The basal-plane Drude plasma energy, density of states near the Fermi level, formation energy and c-axis product of resistivity and mean free path shown here for 6 crystals of space group I4/mmm were not measured but calculated, with r2SCAN as implemented in VASP 6.6.1.

| crystal | basal-plane Drude plasma energy (eV) | DOS within 0.2 eV of the Fermi level (states/eV per atom) | formation energy (eV/atom) | c-axis product of resistivity and mean free path (×10⁻¹⁶ Ω m²) |
|---|---|---|---|---|
| Cu2Ir | 7.780 | 0.826 | 0.1343 | 18.5 |
| Al3W2 | 4.649 | 0.430 | 0.0660 | 17.9 |
| Sc2GaC2 | 4.236 | 0.380 | -0.5327 | 15.7 |
| ZrNb2CN2 | 8.261 | 0.377 | -1.1810 | 20.7 |
| TiH2 | 3.167 | 0.317 | -0.5471 | 15.1 |
| ZrH2 | 3.719 | 0.195 | -0.6407 | 18.5 |

A tendency was apparent for the formation energy to be higher in crystals whose density of states near the Fermi level was higher. A comparison of ZrNb2CN2 and TiH2 gave a contrary result: ZrNb2CN2 had a higher density of states near the Fermi level (0.377 states/eV per atom, against 0.317 states/eV per atom for TiH2), but its formation energy was lower (-1.1810 eV/atom, against -0.5471 eV/atom). For Sc2GaC2 and ZrNb2CN2, the density of states near the Fermi level nearly coincided (0.380 states/eV per atom against 0.377 states/eV per atom), but the formation energy did not (-0.5327 eV/atom against -1.1810 eV/atom).